## Distance to the site's neighbours and change in volume per atom of point defects in crystals that contain indium

We calculated the distance to the site's neighbours and change in volume per atom of 8 point defects in crystals that contain indium with LDA, using CP2K, and collected the results in the table below.

```
crystal,crystal structure,defect,mean distance to neighbours (Å),change in volume (%)
GaInTe2,P3m1,16.7% Br,2.943,-3.50
InSb,wurtzite,12.5% Cd,2.753,-0.86
In2Te5,Cmc2_1,25% Sn,2.972,-0.63
ScInGe2Te5,P3m1,5% Sb,2.724,-0.52
In3Ag7,P3m1,11.1% Sn,2.969,0.40
In5AsP2N2,I-4m2,10% Sn,2.472,0.53
In3As2P,I-4m2,"6.67% Pb, −1.5% biaxial strain in the (001) plane",2.683,1.15
AlGa2In3P6,P3m1,16.7% Ge,2.613,1.43
```

Ordering the crystals by rising distance to the site's neighbours puts them roughly in order of falling change in volume per atom. Compare In2Te5 with 25% Sn and GaInTe2 with 16.7% Br. The distance to the site's neighbours is 2.972 Å for In2Te5 with 25% Sn and 2.943 Å for GaInTe2 with 16.7% Br, so In2Te5 with 25% Sn has the larger distance to the site's neighbours. Still, its change in volume per atom of -0.63 % is larger than the -3.50 % of GaInTe2 with 16.7% Br. Crystals that contain tellurium (3 of them) average -1.55 % in change in volume per atom, against 0.53 % for the remainder.